### Volume per atom and maximum zone-centre phonon frequency without LO shift of crystals of two elements

I calculated the volume per atom and maximum zone-centre phonon frequency without LO shift of 11 crystals of two elements with revTPSS. The program used was VASP 6.6.1. The results are collected in the table. The mean atomic mass column was not calculated. It comes from the formula of each crystal.

```
crystal	structure	mean atomic mass (u)	volume per atom (Å³)	max. phonon at Γ, no LO shift (cm⁻¹)
TiBe	CsCl type	28	12.4	497.9
YAs	rock salt	82	24.3	186.1
AgCl	rock salt	72	21.0	118.1
CaO	rock salt	28	14.1	304.0
BaO	rock salt	77	21.8	107.7
RuSi2	fluorite	52	14.9	275.7
BaF2	fluorite	58	20.2	243.4
LuTe	rock salt	151	26.8	153.4
AlN	rock salt	20	8.3	457.4
AlN	NiAs type	20	8.5	783.1
CdO	rock salt	64	13.2	272.4
```

The highest maximum zone-centre phonon frequency without LO shift in the table belongs to AlN (NiAs type) (783.1 cm⁻¹). The lowest maximum zone-centre phonon frequency without LO shift belongs to BaO (107.7 cm⁻¹). When the mean atomic mass is higher, the maximum zone-centre phonon frequency without LO shift is usually lower. Comparing YAs and AgCl shows an exception. The mean atomic mass is higher for YAs (82 u) than for AgCl (72 u). The maximum zone-centre phonon frequency without LO shift, however, is higher for YAs (186.1 cm⁻¹) than for AgCl (118.1 cm⁻¹). The mean maximum zone-centre phonon frequency without LO shift differs between two groups. It is 228.4 cm⁻¹ for the 7 crystals that have the rock-salt structure. It is 450.0 cm⁻¹ for the others.